Crystals that contain aluminium compared by formation energy, electron mean free path at 300 K, electron–phonon coupling constant and c-axis phonon-limited resistivity at 300 K

The table below lists the formation energy, electron mean free path at 300 K, electron–phonon coupling constant and c-axis phonon-limited resistivity at 300 K of 9 crystals that contain aluminium, as calculated with r2SCAN in the unnamed code.

| crystal | structure | formation energy (eV/atom) | electron mean free path at 300 K (nm) | electron–phonon coupling λ | c-axis phonon-limited resistivity at 300 K (μΩ cm) |
|---|---|---|---|---|---|
| V2Al | I4/mmm | −0.23 | 4.0 | 0.43 | 112.8 |
| Ta2Al3Ir | P6_3/mmc | −0.65 | 4.2 | 0.48 | 29.1 |
| Al2RuMo5 | P-4m2 | −0.25 | 6.1 | 0.40 | 19.1 |
| Ti4Al3 | P6/mmm | −0.41 | 8.1 | 0.25 | 15.2 |
| Zr2AlSb3 | P-4m2 | −0.65 | 8.3 | 0.37 | 164.0 |
| TiAl5Rh | P4/mmm | −0.61 | 10.7 | 0.36 | 17.8 |
| NbAl5 | R-3c | −0.27 | 18.1 | 0.18 | 11.8 |
| AlCu5 | P-62m | −0.14 | 24.4 | 0.20 | 3.0 |
| Al2PtRu | P4/mmm | −1.01 | 76.3 | 0.08 | 3.7 |

Ordering the crystals by formation energy does not bring any evident order to their electron mean free path at 300 K. Of all the crystals listed, AlCu5 has the highest formation energy (−0.14 eV/atom) and Al2PtRu the lowest (−1.01 eV/atom).